Calculations with r2SCAN in VASP give the formation energy, density and volume per atom of the 9 crystals of space group P-6m2 listed in the table below. One column stands apart: the mean atomic mass is fixed by the formula and is not a result of the calculations.

```
crystal      formation energy (eV/atom)  mean atomic mass (u)  density (g/cm³)  volume per atom (Å³)
La2Zn6SiPb3                     -0.0570                   110             8.09                 22.56
BeGa2P2S                        -0.0979                    40             3.52                 19.06
HfTaCu2                          0.3093                   122            12.60                 16.03
VPt4Ge                          -0.3166                   151            16.52                 15.15
ZnCd3O4                         -1.2443                    58             6.63                 14.61
LiIr6P4                         -0.4976                   117            13.83                 14.02
CrMoP2                          -0.5049                    52             6.52                 13.36
TiCo6Si3Ge3                     -0.3373                    54             7.49                 12.00
TaNb2CN2                        -1.0309                    68            10.19                 11.05
```

On the whole, the volume per atom is larger where the formation energy is higher. This is a tendency, not a strict law. Compare TiCo6Si3Ge3 with ZnCd3O4. The formation energy is -0.3373 eV/atom for TiCo6Si3Ge3 and -1.2443 eV/atom for ZnCd3O4, so that of TiCo6Si3Ge3 is higher. Even so, the volume per atom of TiCo6Si3Ge3, 12.00 Å³, is smaller than that of ZnCd3O4, 14.61 Å³.